**Crystals that contain cadmium, mean nearest-neighbour distance, effective electron mass and effective hole mass**

The table below holds the mean nearest-neighbour distance, effective electron mass and effective hole mass for 7 crystals that contain cadmium. All values are computed with BLYP+D3 in SIESTA 5.4.2.

| crystal | mean nearest-neighbour distance (Å) | electron mass (mₑ) | hole mass (mₑ) |
|---|---|---|---|
| CaZn2CdO4 (Amm2) | 2.06 | 0.2 | 0.72 |
| CdF2 (fluorite) | 2.38 | 0.4 | 2.80 |
| Zn6Cd2TeSeS6 (Pm) | 2.41 | 0.1 | 0.33 |
| CdS (P6_3mc) | 2.54 | 0.1 | 0.32 |
| Cd6SeS5 (Cm) | 2.56 | 0.1 | 0.34 |
| Cd12TeSeS10 (P1) | 2.57 | 0.1 | 0.35 |
| ZnCd2Te3 (Cm) | 2.76 | 0.1 | 0.15 |

As a rule, the mean nearest-neighbour distance is smaller where the effective electron mass is larger, though not in every case. CdF2 has a larger effective electron mass than CaZn2CdO4 (0.4 mₑ against 0.2 mₑ), yet its mean nearest-neighbour distance is larger (2.38 Å against 2.06 Å). I find the largest mean nearest-neighbour distance for ZnCd2Te3 (2.76 Å) and the smallest mean nearest-neighbour distance for CaZn2CdO4 (2.06 Å).